The table lists the effective electron mass and band gap of 13 crystals that contain scandium, calculated with AM05 in VASP. The crystal structures were relaxed beforehand with r2SCAN.

```
crystal       structure  electron mass (mₑ)  band gap (eV)
Rb2KScF6          Fm-3m                0.53          6.687
ScAlO3              R3c                2.65          4.682
Sc2TaNbO8            P2                1.95          3.637
Sc7Ga5Ge6O30         P1                0.42          3.400
Sc2GaInO6            R3                0.44          3.338
ScAlSb2O6           R3m                0.53          3.270
ScTaO4           P2_1/c                0.65          2.617
ScAlCdTe2S2          C2                0.86          1.662
LiScAg2Cl6        Fm-3m                0.35          1.588
La2ScAlSe6        Fm-3m                0.53          0.809
YSc3In2N6          Amm2                0.38          0.775
YSc4InN6             Cm                0.27          0.498
YSc4GaN6             Cm                0.24          0.363
```

Rb2KScF6 has the largest band gap in the table, at 6.687 eV, while YSc4GaN6 has the smallest, at 0.363 eV. As a rule, though not always, a larger band gap comes with a larger effective electron mass. The tendency does not hold for Sc7Ga5Ge6O30 and ScAlCdTe2S2. Although Sc7Ga5Ge6O30 has a larger band gap (3.400 eV, against 1.662 eV for ScAlCdTe2S2), its effective electron mass of 0.42 mₑ is smaller than the 0.86 mₑ of ScAlCdTe2S2. Another exception is Rb2KScF6, whose band gap of 6.687 eV is larger than the 3.637 eV of Sc2TaNbO8, while its effective electron mass of 0.53 mₑ is nonetheless smaller than that of Sc2TaNbO8, which is 1.95 mₑ. Crystals that contain yttrium, of which there are 3, have a mean band gap of 0.545 eV. The rest average 3.169 eV.

As is usual for AM05, the calculated band gaps are likely to be smaller than those measured.